I ran SevenNet-0 calculations in SevenNet 0.13.0 for 16 crystals that contain mercury, and the table collects their formation energy, minimum optical phonon frequency, volume per atom and density.

| crystal | structure | formation energy (eV/atom) | min. optical phonon at Γ (cm⁻¹) | volume per atom (Å³) | density (g/cm³) |
|---|---|---|---|---|---|
| Ca3Cu2HgO6 | P2/m | −1.6608 | −107 | 13.096 | 5.75 |
| Hg2SnF6 | P-31m | −1.6499 | −73 | 17.621 | 6.64 |
| ZnHgSn2O6 | R3 | −1.3078 | 61 | 12.948 | 7.69 |
| Mg7HgTe2S6 | P3m1 | −1.0850 | 22 | 26.171 | 3.25 |
| Mg3HgS4 | P3m1 | −1.0795 | 38 | 24.080 | 3.46 |
| HgSO4 | F-43m | −0.9078 | −128 | 26.887 | 3.05 |
| Zn7HgTe2S6 | P3m1 | −0.5877 | 20 | 23.266 | 4.93 |
| LaNiHgSi | Cmmm | −0.5123 | 53 | 20.953 | 8.45 |
| TiHgN2 | P3m1 | −0.3237 | −73 | 14.891 | 7.71 |
| Zr4Cu4HgGe | Cmmm | −0.3054 | 31 | 17.337 | 8.55 |
| Hg2Pb2Te2SeS | Pmm2 | −0.2632 | 10 | 37.452 | 6.55 |
| Ag2HgGeSe2S2 | Fmm2 | −0.2198 | 21 | 25.803 | 5.72 |
| Hg6SeS5 | P3m1 | −0.1402 | 15 | 27.740 | 7.20 |
| AgHgO | half-Heusler | 0.0874 | −94 | 16.971 | 10.58 |
| Hg8Te3Se2S3 | P4mm | 0.0924 | −46 | 35.203 | 6.61 |
| ZnCrFeHg | P4mm | 0.2862 | 85 | 14.733 | 10.53 |

- Between density and minimum optical phonon frequency there is no clear pattern in this table.
- I would not tell ZnHgSn2O6 and TiHgN2 apart by density (7.69 g/cm³ and 7.71 g/cm³), but their minimum optical phonon frequency values, 61 cm⁻¹ and −73 cm⁻¹, differ clearly.
- Minimum optical phonon frequency ranges from −128 cm⁻¹ for HgSO4 up to 85 cm⁻¹ for ZnCrFeHg.

I list imaginary phonon frequencies as negative numbers in the table. Any negative entry therefore means the structure is not stable as given.